Calculated shear modulus, maximum zone-centre phonon frequency without LO shift, minimum optical phonon frequency and bulk modulus of crystals of space group Pm

Below are 17 crystals of space group Pm with their shear modulus, maximum zone-centre phonon frequency without LO shift, minimum optical phonon frequency and bulk modulus, as calculated in UPET with PET-OMat-S.

```
crystal     shear modulus (GPa)  max. phonon at Γ, no LO shift (cm⁻¹)  min. optical phonon at Γ (cm⁻¹)  bulk modulus (GPa)
Si5Sn3                    31.12                                443.61                            12.29               57.87
Si3Ge2PbC2                36.20                                850.93                            32.39               66.30
Hg3Pt3Sn2                 16.62                                161.17                            37.57               77.57
MgCu3O4                   22.06                                550.77                            58.33               89.49
Ga3As3N8                  57.94                                878.87                            71.29               89.82
ZrSi7Ge3C5                80.74                                869.32                            84.15              124.96
TaSi3Ge2C2                69.77                                930.36                            40.27              132.02
Nb2GaCoS2                 60.20                                400.40                           111.05              135.95
Al4Pt3Ir                  45.83                                308.70                            70.52              138.48
ZrHfNi2Si4                59.18                                401.22                            91.52              140.33
NiPt2RuGe4                52.24                                260.68                            67.97              145.05
AlNi2Cu3                  59.52                                340.42                            58.90              151.66
Ti3Ni4Si                  54.25                                378.52                            95.68              162.15
TaNiIr2Si4                25.50                                430.39                            69.43              164.81
TiSiC2                    65.59                                785.27                            95.32              175.64
Hf3Ti2WN6                133.03                                599.75                            90.25              266.27
TaNbV2N4                 225.82                                707.98                           143.13              329.90
```

- On the whole, the bulk modulus and the minimum optical phonon frequency go up together: a higher bulk modulus tends to come with a higher minimum optical phonon frequency.
- TaNiIr2Si4 and Nb2GaCoS2 go the other way. Although the bulk modulus of TaNiIr2Si4 (164.81 GPa) is higher than that of Nb2GaCoS2 (135.95 GPa), the minimum optical phonon frequency of TaNiIr2Si4 (69.43 cm⁻¹) is lower than that of Nb2GaCoS2 (111.05 cm⁻¹).
- If we split the table, the 3 crystals that contain nitrogen average 101.56 cm⁻¹ in minimum optical phonon frequency, and the remaining ones 66.10 cm⁻¹.